In the table I have put together the lattice parameter c and volume per atom of 9 crystals of space group P1 that contain carbon. I calculated every value myself in UPET 0.3.1 at the PET-OMAD-S level.

| crystal | c (Å) | volume per atom (Å³) |
|---|---|---|
| HfTa2Nb2C5 | 8.36 | 11.196 |
| Si4SnC | 6.41 | 17.958 |
| B3P2C6N | 5.54 | 7.423 |
| SiGeSnPb2C3 | 6.25 | 17.916 |
| B3PC6N2 | 5.32 | 6.603 |
| Ta2NbW3C5 | 5.33 | 11.195 |
| Zn4PC4N7 | 7.19 | 14.029 |
| TiTaNbCN2 | 5.74 | 11.115 |
| Si8Ge2SnC | 6.58 | 19.272 |

The lattice parameter c ranges from 5.32 Å for B3PC6N2 to 8.36 Å for HfTa2Nb2C5. Crystals with a larger volume per atom mostly have a larger lattice parameter c as well, though this is a tendency and not a strict rule. I noticed at least one case that does not fit. With 17.958 Å³, the volume per atom of Si4SnC is larger than the 11.196 Å³ of HfTa2Nb2C5, but the lattice parameter c of Si4SnC is smaller, at 6.41 Å against 8.36 Å. A similar volume per atom does not mean a similar lattice parameter c here. HfTa2Nb2C5 and TiTaNbCN2 have volumes per atom of 11.196 Å³ and 11.115 Å³, but lattice parameters c of 8.36 Å and 5.74 Å.